Table of maximum atomic spin moment, distance to the site's neighbours and change in volume per atom for point defects in crystals that contain arsenic

Using VASP, the maximum atomic spin moment, distance to the site's neighbours and change in volume per atom of the 6 point defects in crystals that contain arsenic collected in this table were computed with PBE.

| crystal | crystal structure | defect | max. spin moment of an atom (μB) | mean distance to neighbours (Å) | change in volume (%) |
|---|---|---|---|---|---|
| KMg3ZnAsO3 | Amm2 | Si-doped, cell of 36 atoms | 0.21 | 2.82 | 3.776 |
| CaAs2O6 | P-31m | Sn-doped, cell of 27 atoms | 0.07 | 2.08 | 3.358 |
| LiAsO3 | R-3 | 12.5% Sn | 0.08 | 2.07 | 2.948 |
| Mn2As | P4/nmm | Ge-doped, cell of 24 atoms | 3.08 | 2.53 | 0.224 |
| AlIn2As2P | Cm | 16.7% Fe | 3.34 | 2.41 | −0.297 |
| RuAs2 | Pnnm | Mn-doped, cell of 24 atoms | 1.29 | 2.45 | −0.750 |

Of all entries, Mn-doped RuAs2 has the smallest change in volume per atom at −0.750 %, whereas Si-doped KMg3ZnAsO3 reaches 3.776 %, the largest change in volume per atom listed. In most cases, a larger maximum atomic spin moment goes together with a smaller change in volume per atom. One deviation concerns Si-doped KMg3ZnAsO3 and Sn-doped CaAs2O6, where the maximum atomic spin moment is larger for Si-doped KMg3ZnAsO3 (0.21 μB, compared with 0.07 μB for Sn-doped CaAs2O6) but the change in volume per atom of Si-doped KMg3ZnAsO3 (3.776 %) is larger than that of Sn-doped CaAs2O6 (3.358 %). On average, crystals that contain oxygen (3 of them) show a change in volume per atom of 3.361 %, and the others one of −0.274 %.